**Elastic constant C44, minimum direct gap and elastic constant C13 of crystals that contain bromine**

For each of 7 crystals that contain bromine the table gives elastic constant C44, minimum direct gap and elastic constant C13 from PBE+D3(BJ) calculations run in VASP.

```
crystal            C44 (GPa)  minimum direct gap (eV)  C13 (GPa)
In2PBr (R3m)             4.1                     1.22         10
ZnSnBr6 (R3)             4.7                     1.96          4
MgBr2 (CdI2 type)        5.0                     4.38          7
Cd2BrCl3 (P3m1)          5.9                     2.86         11
Al2PBr (R3m)             6.1                     0.92         11
Hf2BrN2Cl (R3m)          9.9                     2.46         16
BiBrO (P4/nmm)          21.2                     2.37         24
```

The minimum direct gap ranges from 0.92 eV for Al2PBr to 4.38 eV for MgBr2. No consistent trend links elastic constant C44 and minimum direct gap in these data.